Using VASP at the PBEsol level, the density of states near the Fermi level, distance to the site's neighbours and change in volume per atom were obtained for 9 point defects in crystals that contain tungsten. They are listed below.

| crystal | crystal structure | defect | DOS within 0.4 eV of the Fermi level (states/eV per atom) | mean distance to neighbours (Å) | change in volume (%) |
|---|---|---|---|---|---|
| WSi2 | I4/mmm | 10% Sn, +2% biaxial strain in the (001) plane | 0.14 | 2.7279 | 2.1 |
| W2Mo2Si5Ge3 | Amm2 | 16.7% Sn | 0.29 | 2.7671 | 2.8 |
| WMoN2 | P6_3/mmc | 12.5% Sb | 0.41 | 2.3013 | 2.3 |
| TaWO4 | Cmmm | 25% Br | 0.42 | 2.5981 | 19.9 |
| TiWCS | P-6m2 | Mo-doped, cell of 32 atoms | 0.44 | 2.1258 | 0.0 |
| Ru3WO8 | R-3 | 6.25% F | 0.58 | 2.0827 | 0.9 |
| Ti2Al9W | P4/mmm | Ge-doped, cell of 24 atoms | 0.61 | 2.8098 | 0.0 |
| TaW | Cmmm | Hf-doped, cell of 32 atoms | 0.77 | 2.8077 | 0.4 |
| TaCo4W | P-6m2 | 4.17% Fe | 1.43 | 2.3232 | 0.1 |

Where the density of states near the Fermi level is higher, the change in volume per atom is mostly smaller. TaWO4 with 25% Br and WSi2 with 10% Sn go against this: TaWO4 with 25% Br has the higher density of states near the Fermi level (0.42 states/eV per atom against 0.14 states/eV per atom), yet its change in volume per atom is larger (19.9 % against 2.1 %). Likewise, Hf-doped TaW and Mo-doped TiWCS do not follow the pattern. Hf-doped TaW has the higher density of states near the Fermi level, 0.77 states/eV per atom against 0.44 states/eV per atom. Its change in volume per atom, however, is larger than the one obtained for Mo-doped TiWCS: 0.4 % compared with 0.0 %. The mean change in volume per atom is 6.8 % over the 3 crystals that contain tantalum and 1.3 % over the remainder.